### Minimum direct gap, ionisation energy and electron affinity of films that contain chlorine from calculation

For 12 films that contain chlorine I calculated the minimum direct gap, ionisation energy and electron affinity with HSE06, running the calculations in Quantum ESPRESSO. The results are in the table that follows. The crystal structures used here had already been relaxed with PBEsol.

\begin{tabular}{lrrrrr}
\hline
crystal & crystal structure & film & minimum direct gap (eV) & ionisation energy (eV) & electron affinity (eV) \\
\hline
Li2BrCl(11-20) & – & 8 Å, Cl at the surface & 6.43 & 8.04 & 1.602 \\
KClO3(010) & – & 11 Å, O at the surface & 6.92 & 7.84 & 0.947 \\
BaCl2(001) & – & 9 Å, Cl at the surface & 6.49 & 7.75 & 1.284 \\
Ba2BrCl3(001) & – & 9 Å, Br at the surface & 6.22 & 7.66 & 1.466 \\
Rb2PdCl6(111) & Fm-3m & 22.7 Å & 2.42 & 7.59 & 5.185 \\
Ba2ICl3(001) & – & 9 Å, I at the surface & 5.46 & 7.28 & 1.823 \\
NaCl(110) & rock salt & 11.9 Å & 5.59 & 7.18 & 1.586 \\
LiAg2BrCl2(11-20) & P3m1 & 7.7 Å & 3.47 & 7.11 & 3.670 \\
K2SCl2O5(010) & – & 11 Å, S at the surface & 4.71 & 7.06 & 2.352 \\
Ba2Cl3F(001) & – & 9 Å, F at the surface & 6.00 & 6.99 & 1.010 \\
RbCl(001) & rock salt & 6.5 Å & 5.92 & 6.92 & 0.993 \\
CsCl(001) & rock salt & 13.8 Å & 5.87 & 6.66 & 0.817 \\
\hline
\end{tabular}

The largest minimum direct gap in the table belongs to KClO3(010), at 6.92 eV, and the smallest to Rb2PdCl6(111), at 2.42 eV. On the whole, the minimum direct gap is smaller where the electron affinity is larger, though not in every case. Li2BrCl(11-20) and CsCl(001) go against this: with 1.602 eV against 0.817 eV, Li2BrCl(11-20) has the larger electron affinity, while its minimum direct gap (6.43 eV) is larger than that of CsCl(001) (5.87 eV).